## Films that contain niobium: calculated work function and density of states near the Fermi level

The table below lists the work function and density of states near the Fermi level of 17 films that contain niobium. All values were calculated with LDA in SIESTA 5.4.2. These calculations were performed on structures relaxed in advance with PBE.

```
crystal        crystal structure                     film  work function (eV)  DOS within 0.2 eV of the Fermi level (states/eV per atom)
NbN(110)             zinc blende                    6.7 Å                 4.4                                                        0.2
TiTaNbC3(110)               I4mm                    6.7 Å                 3.8                                                        0.2
TaNb3O8(010)                Cmmm                   10.5 Å                 4.2                                                        0.4
NbO2(100)                   C2/m                    6.2 Å                 3.1                                                        0.5
TaNbN2(11-20)              P-6m2                    8.9 Å                 4.1                                                        0.5
Nb2CO(11-20)               P-6m2                    7.5 Å                 3.9                                                        0.7
TaNbCN(010)                   Cm                    6.0 Å                 4.1                                                        0.7
NbSn2(010)                  Fddd                    9.9 Å                 4.0                                                        0.7
TiNbC2(10-10)               R-3m                    4.5 Å                 4.1                                                        0.7
NbNi3(100)                  Pmmn                    4.3 Å                 4.9                                                        0.8
Nb2C(11-20)            CdI2 type                    4.7 Å                 3.3                                                        0.9
LiZrNbCu(010)               Pmm2                   15.2 Å                 3.7                                                        0.9
Ta2NbCN2(010)               Amm2                    4.6 Å                 4.4                                                        1.0
NbMn(010)                      –  11 Å, Mn at the surface                 4.4                                                        1.2
Ta9Nb2(111)                    –  10 Å, Nb at the surface                 3.5                                                        1.2
TaNbW2(001)                 C2/c                    4.6 Å                 4.5                                                        1.3
NbWMo(100)                  Fmm2                    6.4 Å                 3.6                                                        1.4
```

The work function did not follow the density of states near the Fermi level in any recognizable way among these crystals. The largest work function in the table was found for NbNi3(100) (4.9 eV), the smallest for NbO2(100) (3.1 eV).